**Minimum direct gaps of crystals that contain gallium**

This table covers minimum direct gaps for 14 crystals that contain gallium. The numbers come from calculations. They were run in GPAW with r2SCAN+D3(BJ). The structures came from an earlier relaxation. That relaxation used PBEsol. The atomic mass column needs no calculation. The formula fixes it.

```
crystal	structure	minimum direct gap (eV)	mean atomic mass (u)
Ga3SbP2	I-4m2	0.86	65
AlGa2As2P	P3m1	1.62	58
GaInAsP	Cm	0.88	73
Al2GaN3	P3m1	3.68	28
Ga2BSbAs2	I-4m2	0.37	70
Al2Ga2Sb3As	Fmm2	0.94	79
K2NaGaCl6	Fm-3m	3.45	38
Ga2O3	C2/m	2.98	37
Ga3SbAs2	I-4m2	0.54	80
Ga3As2P	I-4m2	1.47	65
AlGaInN3	P2_1	2.20	42
GaIn3N4	Pm	0.36	59
GaInP2	P3m1	1.09	62
Al2GaAs3	I-4m2	1.74	58
```

Al2GaN3 has the largest minimum direct gap in the table, at 3.68 eV. GaIn3N4 has the smallest, at 0.36 eV. There is an inverse trend here. Where the minimum direct gap is larger, the mean atomic mass is mostly lower. Al2Ga2Sb3As and GaIn3N4 break this trend. Al2Ga2Sb3As has the larger minimum direct gap of the two, 0.94 eV against 0.36 eV. Yet its mean atomic mass is higher: 79 u against 59 u.

A calculated result says nothing about synthesis. Some of these crystals have only been predicted.